Here 12 point defects in crystals that contain cobalt appear with their distance to the site's neighbours, change in volume per atom and density of states near the Fermi level, each computed with PBE using VASP 6.6.1.

```
crystal	crystal structure	defect	mean distance to neighbours (Å)	change in volume (%)	DOS within 0.4 eV of the Fermi level (states/eV per atom)
TiCrCo4	F-43m	W-doped, cell of 24 atoms	2.75	-0.881	1.5
FeCo2Ni	P4/mmm	12.5% Zn	2.53	0.688	0.9
Fe3Co2Ni	P4/mmm	Au-doped, cell of 24 atoms	2.64	2.086	0.9
NbCo3	P4/mmm	8.33% Pt, −2% biaxial strain in the (001) plane	2.62	2.389	0.9
MnCo4Ni3	P-4m2	8.33% Cu	2.52	0.364	1.2
AlCo	CsCl type	6.25% Zn	2.49	0.049	0.4
Al2CoNi	P2/m	25% Cu	2.64	0.870	0.7
AlCo3Pt2	P2/m	12.5% Zn	2.61	-0.983	1.2
CoAgAs4	R-3m	6.25% Ge	2.79	-0.243	0.5
TiCoSi	P-62m	11.1% As	2.53	0.457	0.8
Al6Co3AgRu2	P-3m1	5.56% Cd	2.84	1.507	0.5
CoNi2Si6	Immm	8.33% Ge	2.39	1.709	0.2
```

The distance to the site's neighbours peaks at 2.84 Å for Al6Co3AgRu2 with 5.56% Cd and bottoms out at 2.39 Å for CoNi2Si6 with 8.33% Ge. The density of states near the Fermi level and the distance to the site's neighbours show no clear relation in this table.